Calculated values of density of states near the Fermi level, density, mean nearest-neighbour distance and Fermi velocity are given below for 11 crystals that contain aluminium. All were obtained with r2SCAN+D3(BJ) in VASP 6.6.1.

| crystal | DOS within 0.2 eV of the Fermi level (states/eV per atom) | density (g/cm³) | mean nearest-neighbour distance (Å) | mean Fermi velocity (×10⁵ m/s) |
|---|---|---|---|---|
| La3Al (Cu3Au type) | 1.29 | 6.1 | 3.50 | 3.26 |
| Al2SbP (P4/mmm) | 0.47 | 4.4 | 2.68 | 5.68 |
| AlAuIN (R3m) | 0.28 | 7.4 | 2.45 | 7.30 |
| AlIn (zinc blende) | 0.72 | 3.9 | 2.70 | 8.24 |
| AlAu (R-3m) | 0.32 | 11.3 | 2.69 | 11.06 |
| AlSb (R-3m) | 0.43 | 5.3 | 2.79 | 11.06 |
| Al2Au (antifluorite) | 0.29 | 7.8 | 2.59 | 11.25 |
| AlAu (CsCl type) | 0.30 | 11.8 | 2.74 | 11.73 |
| AlSb (I-4m2) | 0.35 | 5.4 | 2.81 | 12.38 |
| LiAlAg2 (Heusler) | 0.25 | 6.9 | 2.69 | 12.86 |
| AlAu (Cmmm) | 0.19 | 11.3 | 2.64 | 13.68 |

A higher Fermi velocity mostly goes with a lower density of states near the Fermi level. The tendency does not hold for AlSb (I-4m2) compared with AlAuIN. With Fermi velocity values of 12.38 ×10⁵ m/s and 7.30 ×10⁵ m/s, their densities of states near the Fermi level are 0.35 states/eV per atom and 0.28 states/eV per atom, so the density of states near the Fermi level of AlSb (I-4m2) is higher. Values of the density of states near the Fermi level range from 0.19 states/eV per atom for AlAu (Cmmm) to 1.29 states/eV per atom for La3Al. A mean density of states near the Fermi level of 0.28 states/eV per atom is obtained for the 5 crystals that contain gold, compared with 0.58 states/eV per atom for the rest.